Computed minimum optical phonon frequency and formation energy of selected crystals of space group R3 that contain oxygen

Calculations were carried out with VASP at the PBE level for 9 crystals of space group R3 that contain oxygen. The minimum optical phonon frequency and formation energy obtained are listed below.

| crystal | min. optical phonon at Γ (cm⁻¹) | formation energy (eV/atom) |
|---|---|---|
| Al3GaO6 | 204.13 | -2.7125 |
| Mg2HfGeO6 | 179.18 | -2.6357 |
| Li2NbVO6 | 155.48 | -2.4539 |
| Li2TiMoO6 | 153.13 | -2.4037 |
| ScGa3O6 | 151.62 | -2.2177 |
| Li2PbTeO6 | 137.14 | -1.3307 |
| ScAl2BiO6 | 126.40 | -2.6197 |
| TiZn2GeO6 | 120.43 | -1.9466 |
| TiBe2GeO6 | 107.25 | -2.2759 |

A higher minimum optical phonon frequency is, in most cases, accompanied by a lower formation energy. Li2PbTeO6 goes against this: its minimum optical phonon frequency is higher than that of TiBe2GeO6 (137.14 cm⁻¹ against 107.25 cm⁻¹), yet its formation energy is higher (-1.3307 eV/atom against -2.2759 eV/atom).